# Calculated volumes per atom of crystals of space group C2/m that contain silicon

The table below gives the volumes per atom of 15 crystals of space group C2/m that contain silicon, calculated with PBEsol in VASP. Unlike the other values, the mean atomic mass is fixed by the formula and was not calculated.

| crystal | volume per atom (Å³) | mean atomic mass (u) |
|---|---|---|
| Co3PtSi8 | 13.2 | 49.7 |
| Si3C2 | 11.7 | 21.7 |
| Si2GeSnO8 | 9.3 | 31.3 |
| Zr3Si2O10 | 11.6 | 32.7 |
| TaReSi2Pb2 | 17.7 | 139.6 |
| TaMnSi2Pb2 | 19.2 | 117.7 |
| HfSiO4 | 11.9 | 45.1 |
| ScInSi2O7 | 11.8 | 29.8 |
| ZrHfSi4 | 16.1 | 63.7 |
| Ti3TaZn2Si2 | 14.6 | 63.9 |
| La4LuSc3Si4 | 24.7 | 81.5 |
| Hf3SiSe8 | 23.2 | 99.6 |
| Sr6Si2SO | 28.8 | 63.0 |
| CaZrCo4Si4 | 13.7 | 47.9 |
| Mg4ZrSiO8 | 10.8 | 24.6 |

The volume per atom ranges from 9.3 Å³ for Si2GeSnO8 to 28.8 Å³ for Sr6Si2SO. The volumes per atom and mean atomic masses broadly rise together: crystals with a larger volume per atom mostly show a higher mean atomic mass. One departure from the tendency involves Sr6Si2SO and TaReSi2Pb2. Although Sr6Si2SO has the larger volume per atom of the two, at 28.8 Å³ against 17.7 Å³, its mean atomic mass of 63.0 u is lower than the 139.6 u of TaReSi2Pb2.